# Elastic constant C12 and volume per atom of crystals of space group I-4m2

All elastic constant C12 and volume per atom values in the following table come from MACE-MPA-0 calculations in MACE. The table covers 14 crystals of space group I-4m2.

\begin{tabular}{lrr}
\hline
crystal & C12 (GPa) & volume per atom (Å³) \\
\hline
TiVO4 & 223.7 & 11.622 \\
LaGdGe2Sn2 & 50.6 & 26.535 \\
Pd3Pt3Sb2 & 150.2 & 17.026 \\
ScBS3 & 81.0 & 17.643 \\
AlNiCu & 92.9 & 14.346 \\
YSc2InN4 & 100.5 & 12.706 \\
TaAl2Ir & 185.8 & 15.347 \\
NbAl2Co & 179.3 & 14.730 \\
AlNiAu & 74.7 & 17.026 \\
ZrHfO4 & 104.0 & 14.634 \\
FeCoPt2 & 206.6 & 13.828 \\
Ga2CuPS2 & 33.1 & 19.856 \\
Cd5TeSe2S2 & 24.8 & 29.746 \\
ZrHfSiSnO8 & 92.5 & 12.452 \\
\hline
\end{tabular}

Crystals with a higher elastic constant C12 mostly have a smaller volume per atom. There are exceptions, such as TaAl2Ir and ZrHfSiSnO8: TaAl2Ir has the higher elastic constant C12 (185.8 GPa against 92.5 GPa), yet its volume per atom is larger (15.347 Å³ against 12.452 Å³). Averaged over the 3 crystals that contain sulfur, the elastic constant C12 is 46.3 GPa, against 132.8 GPa for the rest. The elastic constant C12 ranges from 24.8 GPa for Cd5TeSe2S2 up to 223.7 GPa for TiVO4.